# Density and bulk modulus across crystals of space group Pmmn

Here 9 crystals of space group Pmmn appear with their density and bulk modulus, each computed with MACE-MPA-0 using MACE 0.3.16.

```
crystal   density (g/cm³)  bulk modulus (GPa)
BaSrCuO3             5.75               88.75
SrCo2AsP             5.91               86.90
MgCdO2               5.99              132.48
Pb2SeS               7.58               46.61
Cu3Sn                8.90              108.19
TiAgPd2              9.65              147.15
HfVN2               10.43              231.91
HfNbN2              11.06              310.07
AuPd3Pt             14.79              165.33
```

In most pairs of crystals, the one with the higher bulk modulus also has the higher density. Compare BaSrCuO3 with Pb2SeS: BaSrCuO3 has the higher bulk modulus (88.75 GPa versus 46.61 GPa) but the lower density (5.75 g/cm³ versus 7.58 g/cm³). Of all entries, HfNbN2 reaches the highest bulk modulus (310.07 GPa), while Pb2SeS stays at the lowest (46.61 GPa).